## Calculated distance to the site's neighbours, change in volume per atom, maximum atomic spin moment and density of states near the Fermi level for point defects in crystals that contain cobalt

Calculations with PBE in VASP gave the distance to the site's neighbours, change in volume per atom, maximum atomic spin moment and density of states near the Fermi level of 8 point defects in crystals that contain cobalt, which are collected in the table.

| crystal | crystal structure | defect | mean distance to neighbours (Å) | change in volume (%) | max. spin moment of an atom (μB) | DOS within 0.4 eV of the Fermi level (states/eV per atom) |
|---|---|---|---|---|---|---|
| Al2Co | P-3m1 | 12.5% Zn | 2.68 | 1.5 | 1.50 | 0.701 |
| Co2NiIr | P3m1 | 11.1% Li | 2.61 | 0.0 | 1.74 | 1.199 |
| Fe2Co3Ni3 | P-4m2 | 8.33% Pd | 2.56 | 1.4 | 2.79 | 0.876 |
| FeCo | CsCl type | 6.25% Pd | 2.55 | 1.5 | 2.80 | 0.744 |
| MnFe2Co2Ni7 | Pmmm | 7.14% Cu | 2.54 | 0.6 | 3.27 | 0.859 |
| Co6WMo | P-6m2 | 5.56% Ni | 2.54 | 0.1 | 0.39 | 0.910 |
| Co | fcc | Ga-doped, cell of 27 atoms | 2.54 | 0.6 | 1.67 | 1.124 |
| Mn2FeCo | P4mm | 25% Ni | 2.48 | 0.4 | 2.65 | 1.126 |

- The data indicate that a lower density of states near the Fermi level is usually found alongside a larger change in volume per atom.
- An exception is found in Fe2Co3Ni3 with 8.33% Pd and MnFe2Co2Ni7 with 7.14% Cu: the change in volume per atom of Fe2Co3Ni3 with 8.33% Pd is larger (1.4 % against 0.6 %), but its density of states near the Fermi level of 0.876 states/eV per atom is higher than the 0.859 states/eV per atom of MnFe2Co2Ni7 with 7.14% Cu.
- The density of states near the Fermi level ranges from 0.701 states/eV per atom for Al2Co with 12.5% Zn to 1.199 states/eV per atom for Co2NiIr with 11.1% Li.